**Table of maximum gap near the Fermi level and distance to the site's neighbours for point defects in crystals that contain germanium**

The following maximum gap near the Fermi level and distance to the site's neighbours of 9 point defects in crystals that contain germanium were calculated with the unnamed code at the r2SCAN level.

| crystal | crystal structure | defect | max. gap near the Fermi level (eV) | mean distance to neighbours (Å) |
|---|---|---|---|---|
| Ge2SnTe2Se | Cm | Ga-doped, cell of 24 atoms | 0.36 | 3.0269 |
| SiGe6 | R-3m | Sb-doped, cell of 42 atoms | 0.39 | 2.6355 |
| Ge | P4_32_12 | Se-doped, cell of 48 atoms | 0.50 | 2.6305 |
| GeS2 | Fdd2 | Si-doped, cell of 36 atoms | 2.79 | 2.1413 |
| Ge2SnN4 | P2_1/m | Sb-doped, cell of 42 atoms | 1.30 | 2.0156 |
| Ge3N4 | P6_3/m | Pt-doped, cell of 28 atoms | 0.61 | 2.0144 |
| CaTiGeO5 | C2/c | Ta-doped, cell of 32 atoms | 3.29 | 1.9830 |
| SiGe3O8 | C2/m | Ga-doped, cell of 48 atoms | 3.13 | 1.9380 |
| Mg2SiGeN4 | P2_1 | Al-doped, cell of 32 atoms | 3.65 | 1.9191 |

The distance to the site's neighbours of Ga-doped Ge2SnTe2Se, 3.0269 Å, is the largest distance to the site's neighbours listed, while that of Al-doped Mg2SiGeN4, 1.9191 Å, is the smallest distance to the site's neighbours. Crystals with a larger distance to the site's neighbours mostly have a smaller maximum gap near the Fermi level, though not without exception. The tendency does not hold for Si-doped GeS2 and Pt-doped Ge3N4. With a larger distance to the site's neighbours (2.1413 Å against 2.0144 Å), Si-doped GeS2 still has a larger maximum gap near the Fermi level (2.79 eV against 0.61 eV). Averaged over the 3 crystals that contain nitrogen, the distance to the site's neighbours is 1.9830 Å, compared with 2.3925 Å for the rest.